We calculated the minimum direct gap and effective electron mass of 6 crystals that contain tin with LDA+U in SIESTA 5.4.2, and the table collects the results. A relaxation with PBE preceded these calculations and fixed the structures. The formula alone fixes the mean atomic mass, so this column is not a calculated result.

| crystal | structure | mean atomic mass (u) | minimum direct gap (eV) | electron mass (mₑ) |
|---|---|---|---|---|
| HfGeSn2O8 | P2/m | 51.38 | 0.9 | 0.216 |
| SrCaSn2O6 | P4/mmm | 46.11 | 1.6 | 0.162 |
| SnO2 | P3_221 | 50.24 | 1.7 | 0.359 |
| ZrSn3O8 | P2 | 47.95 | 1.9 | 0.287 |
| SnSiO4 | F-43m | 35.13 | 2.5 | 0.478 |
| Sr2HfSnO6 | I4/m | 56.84 | 3.7 | 0.374 |

Among these crystals, HfGeSn2O8 has the smallest minimum direct gap, 0.9 eV, while that of Sr2HfSnO6 is largest, 3.7 eV. Crystals with a larger effective electron mass mostly have a larger minimum direct gap as well. HfGeSn2O8 and SrCaSn2O6 go against this tendency: HfGeSn2O8 has the larger effective electron mass (0.216 mₑ against 0.162 mₑ), yet its minimum direct gap, 0.9 eV, is smaller than that of SrCaSn2O6, 1.6 eV.